**Table: elastic constant C12 and Poisson's ratio for crystals of two elements**

The table below lists the elastic constant C12 and Poisson's ratio of 12 crystals of two elements, all calculated with PBE in VASP.

| crystal | structure | C12 (GPa) | Poisson's ratio |
|---|---|---|---|
| KI | CsCl type | 3 | 0.3151 |
| Na3P | P6_3/mmc | 21 | 0.2567 |
| Li3Zn | Fm-3m | 22 | 0.3334 |
| MgSe | zinc blende | 39 | 0.3397 |
| MgS | wurtzite | 46 | 0.3430 |
| AlNi | R-3m | 99 | 0.3132 |
| TiAg | CsCl type | 103 | 0.3683 |
| Hf8O13 | R-3 | 113 | 0.3143 |
| Nb3Pt | Pm-3n | 119 | 0.3202 |
| FeRh | CsCl type | 165 | 0.3265 |
| FeRu | CsCl type | 186 | 0.3101 |
| ZrIr3 | Cu3Au type | 204 | 0.2637 |

We see no clear connection between the Poisson's ratio and the elastic constant C12 here.